## Defect formation energy, maximum shift of a host atom, maximum gap near the Fermi level and maximum atomic spin moment of oxygen vacancies

The defect formation energy, maximum shift of a host atom, maximum gap near the Fermi level and maximum atomic spin moment were calculated for 8 oxygen vacancies. The method is PBEsol. The program is the unnamed code.

```
crystal      crystal structure                                     defect  defect formation energy (eV)  max. shift of a host atom (Å)  max. gap near the Fermi level (eV)  max. spin moment of an atom (μB)
Ba4Zr3SnO12             P4/mmm  O vacancy (site 2 of 5), cell of 39 atoms                          6.54                          0.209                               2.353                              0.01
ZrTi3O8                   Pmm2  O vacancy (site 5 of 6), cell of 47 atoms                          5.62                          0.339                               2.456                              0.36
MoPbO4                  I4_1/a                O vacancy, cell of 23 atoms                          5.24                          0.846                               1.718                              0.62
CeSO                      P3m1  O vacancy (site 2 of 3), cell of 35 atoms                          4.77                          0.436                               0.367                              0.33
Li2MnO3                   C2/m  O vacancy (site 2 of 2), cell of 35 atoms                          3.60                          0.192                               1.213                              2.69
BiFeO3                     R3c                O vacancy, cell of 39 atoms                          3.48                          0.268                               0.315                              3.39
V2CuO6                     P-1  O vacancy (site 3 of 3), cell of 35 atoms                          2.64                          0.560                               0.632                              0.37
Fe2TeSO8F2                  C2  O vacancy (site 3 of 4), cell of 27 atoms                          2.47                          0.286                               0.595                              3.68
```

The maximum atomic spin moment ranges from 0.01 μB for the O vacancy in Ba4Zr3SnO12 to 3.68 μB for the O vacancy in Fe2TeSO8F2. The maximum atomic spin moment and the defect formation energy tend to move in opposite directions. A larger maximum atomic spin moment mostly goes with a lower defect formation energy. The tendency does not hold for the O vacancy in Li2MnO3 and the O vacancy in V2CuO6. The maximum atomic spin moment of the O vacancy in Li2MnO3 is larger (2.69 μB, against 0.37 μB for the O vacancy in V2CuO6). Its defect formation energy is higher (3.60 eV, against 2.64 eV). We treat neutral defects only. The energies assume exchange of atoms with the pure elements.